Crystals that contain tin: band gaps

For 11 crystals that contain tin, the band gaps are given in the following table. The values were obtained from calculations with RPBE in SIESTA 5.4.2. Before these calculations, the crystal structures had been relaxed with PBEsol. The mean atomic mass is not calculated in the same way as the other columns. It is obtained from the formula alone.

| crystal | band gap (eV) | mean atomic mass (u) |
|---|---|---|
| BaCaSn2O6 (Imm2) | 1.69 | 51 |
| Hf2SiSnO8 (I-4m2) | 3.65 | 53 |
| ZnSnN2 (P3m1) | 0.00 | 53 |
| Si4SnC5 (P3m1) | 0.96 | 29 |
| HfSnS4 (P2_1) | 0.84 | 71 |
| Mn2Sn (P6_3/mmc) | 0.00 | 76 |
| CdSnO3 (R32) | 0.58 | 56 |
| HfTiSn2O6 (I4mm) | 1.49 | 56 |
| CdSnPbS3 (I4mm) | 0.00 | 89 |
| SnSiO4 (I4_1/amd) | 2.17 | 35 |
| Sn3N4 (P31c) | 0.50 | 59 |

In general, the mean atomic mass tends to be lower where the band gap is larger. This is a tendency, not a strict rule. The trend does not hold everywhere. Compared with ZnSnN2, HfSnS4 has a larger band gap (0.84 eV against 0.00 eV), but its mean atomic mass is higher (71 u against 53 u). For the 3 crystals that contain silicon, the band gap averages 2.26 eV. The remaining crystals average 0.64 eV.